The band gaps shown here for 7 crystals of space group P3m1 that contain sulfur were not measured but calculated, with optB88-vdW as implemented in SIESTA. The calculations used structures that had previously been relaxed with PBE+D3(BJ). The mean atomic mass required no calculation of the crystal and was obtained from the formula alone.

| crystal | band gap (eV) | mean atomic mass (u) |
|---|---|---|
| Al4TeSeS2 | 0.514 | 47.33 |
| In4TeSeS2 | 0.179 | 91.25 |
| V2Pt3Se9S | 0.000 | 95.33 |
| Ga4TeSeS2 | 0.299 | 68.70 |
| HfTiSe2S2 | 0.000 | 74.74 |
| Hf5Se3S7 | 0.239 | 90.25 |
| NbW3Se4S4 | 0.000 | 90.71 |

In most cases, a higher mean atomic mass was accompanied by a smaller band gap. This did not hold for In4TeSeS2 and HfTiSe2S2. The mean atomic mass of In4TeSeS2, 91.25 u, exceeded that of HfTiSe2S2, 74.74 u, but the band gap of In4TeSeS2 was larger, at 0.179 eV against 0.000 eV. For the series Al4TeSeS2 0.514 eV, Ga4TeSeS2 0.299 eV, In4TeSeS2 0.179 eV, which differed only in one element taken from successive periods of the same group, the band gap decreased each time. Although the mean atomic mass of Hf5Se3S7, 90.25 u, was close to that of NbW3Se4S4, 90.71 u, their band gap differed markedly, at 0.239 eV and 0.000 eV. Averaged over the 3 crystals that contain tellurium, the band gap was 0.331 eV, compared with 0.060 eV for the remaining crystals.